For 17 crystals that contain gallium, the density of states near the Fermi level, mean nearest-neighbour distance and density given below were calculated at the PBE+D3(BJ) level using VASP 6.6.1. Mean atomic mass is included as a quantity fixed by the formula, independent of the calculations.

| crystal | DOS within 0.2 eV of the Fermi level (states/eV per atom) | mean nearest-neighbour distance (Å) | mean atomic mass (u) | density (g/cm³) |
|---|---|---|---|---|
| GaAsTeSe2 (R3m) | 0.2 | 2.673 | 86 | 6.1 |
| GaAuS2 (P-6m2) | 0.3 | 2.356 | 83 | 6.1 |
| VGaGe2 (R3m) | 0.7 | 2.701 | 66 | 6.8 |
| GaAuH4 (Cmmm) | 0.0 | 1.610 | 45 | 6.9 |
| Ga2B3PN4 (R3m) | 0.1 | 1.706 | 26 | 4.7 |
| GaSbTeSe2 (C2/m) | 0.3 | 2.710 | 95 | 6.2 |
| GaSbCl (P-3m1) | 0.3 | 2.774 | 76 | 5.1 |
| AlGa2Pd3I2 (I-4m2) | 0.3 | 2.720 | 92 | 7.5 |
| Ga2SbP (R3m) | 0.0 | 2.436 | 73 | 5.0 |
| VGaTe4 (P-6m2) | 0.8 | 2.757 | 105 | 7.0 |
| GaSbTeSe2 (Pm) | 0.3 | 2.743 | 95 | 6.2 |
| GaS (NiAs type) | 0.3 | 2.619 | 51 | 4.7 |
| GaInO2 (P4mm) | 0.4 | 2.056 | 54 | 5.8 |
| Zn2Ga2Se5 (P-3m1) | 0.3 | 2.573 | 74 | 6.1 |
| NaGaSeS (P3m1) | 0.6 | 2.534 | 51 | 3.4 |
| Ga2B2SbN3 (Pmm2) | 0.1 | 1.800 | 41 | 5.5 |
| GaN (WC type) | 0.3 | 2.166 | 42 | 6.9 |

A higher mean atomic mass is, for the most part, accompanied by a larger mean nearest-neighbour distance. GaAuS2 and VGaGe2 run against this tendency. The mean atomic mass of GaAuS2 is higher (83 u against 66 u), yet its mean nearest-neighbour distance is smaller (2.356 Å against 2.701 Å).